## Calculated band gap and mean nearest-neighbour distance for crystals that contain strontium

The table below lists the band gap and mean nearest-neighbour distance of 10 crystals that contain strontium, all calculated with PBEsol in the unnamed code.

| crystal | structure | band gap (eV) | mean nearest-neighbour distance (Å) |
|---|---|---|---|
| SrLa | WC type | 0.000 | 3.8522 |
| BaSrIClF2 | Pm | 4.283 | 2.7526 |
| SrZn2Ge2 | I4/mmm | 0.000 | 2.7004 |
| SrPb2F6 | P-3m1 | 4.644 | 2.5164 |
| Sr3NbO4 | Pm-3m | 0.000 | 2.4530 |
| Sr4IrSbO8 | C2/m | 0.000 | 2.1250 |
| SrPd4O8 | R-3m | 0.000 | 2.0712 |
| SrCeAlO4 | I4mm | 0.000 | 2.0551 |
| SrCaTiPtO6 | I-4 | 0.976 | 2.0520 |
| SrYCoO4 | Cmmm | 0.000 | 2.0162 |

Knowing the mean nearest-neighbour distance of a crystal in this table tells one little about its band gap. BaSrIClF2 and SrZn2Ge2 have almost the same mean nearest-neighbour distance (2.7526 Å and 2.7004 Å), but their band gap differs clearly: 4.283 eV against 0.000 eV.